## Lattice parameter c and formation energy calculated for crystals of space group P-6

We calculated the lattice parameter c and formation energy of 12 crystals of space group P-6 with PW91 in SIESTA. The results are collected in the table.

```
crystal      c (Å)  formation energy (eV/atom)
ZrMoN2        5.87                     -1.2692
HfMoN2        5.85                     -1.2659
NbMoN2        5.80                     -0.9216
TaMoN2        5.79                     -0.9044
TiMoN2        5.63                     -1.2612
TaVN2         5.59                     -1.3330
Ba2CuTe3      5.22                     -0.8383
Ba2CuSe3      4.87                     -1.1266
Ba2CuS3       4.67                     -1.2332
Ti3Ir3Si2Ge   3.80                     -0.8847
Ti3Pt3Si2Ge   3.77                     -0.8852
BaSrH3NO6     3.69                     -1.6753
```

For these crystals, the formation energy and the lattice parameter c appear unrelated. The highest formation energy belongs to Ba2CuTe3 (-0.8383 eV/atom). The lowest belongs to BaSrH3NO6 (-1.6753 eV/atom).